### A table of calculated formation energy, density and mean nearest-neighbour distance for crystals that contain gold

For 12 crystals that contain gold, the formation energy, density and mean nearest-neighbour distance were computed at the rev-vdW-DF2 level with CP2K. The values are given in the table.

```
crystal,structure,formation energy (eV/atom),density (g/cm³),mean nearest-neighbour distance (Å)
Au3N,ReO3 type,0.89,12.7,2.15
AuCSN,R3m,0.45,5.0,1.52
AuBiTe2,P3m1,0.10,7.3,2.87
Ag3Au,Cu3Au type,-0.05,12.4,2.91
Au2Ge2Te5,P-3m1,-0.11,8.2,2.93
LiAuSb,P4_222,-0.15,7.8,2.82
Li2Au,R3m,-0.24,6.9,2.71
AlAuTe2,I-42d,-0.30,6.5,2.69
NaAuH2S2,Pm,-0.36,4.6,1.78
LiAuH2S2,Pm,-0.37,4.6,1.72
RbAuH2S2,Pm,-0.39,4.6,1.82
KAuTe,P6_3/mmc,-0.66,6.4,3.06
```

The calculations placed Au3N at the top of the range in formation energy, with 0.89 eV/atom, and KAuTe at the bottom, with -0.66 eV/atom. A higher density was, as a rule, accompanied by a higher formation energy. Against this tendency, the density of LiAuSb (7.8 g/cm³) exceeded that of AuCSN (5.0 g/cm³), while the formation energy of LiAuSb, at -0.15 eV/atom, was lower than that of AuCSN, at 0.45 eV/atom.